Lattice parameter a and bulk modulus of crystals of the CsCl type

r2SCAN calculations with GPAW were performed for 12 crystals of the CsCl type, and the resulting lattice parameter a and bulk modulus are given in the table.

```
crystal  a (Å)  bulk modulus (GPa)
NaHg      3.69                21.8
LuMg      3.71                48.2
YAg       3.63                72.0
CdAu      3.35               107.2
LiPt      2.94               122.3
HfPd      3.31               164.1
InRh      3.21               169.8
TiMo      3.16               180.0
ZnRh      3.00               187.4
FeCo      2.84               198.3
AuPt      3.22               199.7
HfRu      3.23               209.1
```

A larger lattice parameter a is generally accompanied by a lower bulk modulus, although the trend is not strict. This tendency is not followed by HfRu and LiPt. Although the lattice parameter a of HfRu is larger (3.23 Å against 2.94 Å), its bulk modulus of 209.1 GPa is higher than the 122.3 GPa of LiPt. With 3.71 Å, the lattice parameter a of LuMg is the largest in the set. The smallest lattice parameter a, 2.84 Å, is calculated for FeCo.